Films that contain vanadium: work function, surface energy and mean nearest-neighbour distance

Below are 8 films that contain vanadium. For each, the table gives work function, surface energy and mean nearest-neighbour distance, calculated with PBEsol in Quantum ESPRESSO 7.5.

```
crystal         crystal structure    film  work function (eV)  surface energy (J/m²)  mean nearest-neighbour distance (Å)
VSi2(0001)                 P6_222  10.5 Å                 4.2                    2.4                                2.464
VNi2(010)                    Immm   8.8 Å                 4.6                    3.3                                2.459
VCo2NiSi2(010)             P2_1/m   3.5 Å                 4.7                    2.4                                2.217
Ti4VCN4(001)                 Immm  22.3 Å                 3.4                    3.0                                2.064
TiTaVC3(110)                 I4mm   8.6 Å                 3.9                    1.6                                2.046
Ti2VCN2(010)                 Immm   6.2 Å                 3.4                    1.5                                2.024
VMoN2(11-20)                P-6m2   7.1 Å                 4.3                    2.4                                1.992
V2N(110)                 I4_1/amd   7.0 Å                 3.6                    3.1                                1.900
```

VNi2(010) has the highest surface energy in the table, at 3.3 J/m². Ti2VCN2(010) has the lowest surface energy, at 1.5 J/m². Knowing the surface energy of a crystal here does not help predict its work function. Split the table in two. The 3 crystals that contain titanium average 2.0 J/m² in surface energy, the others 2.7 J/m².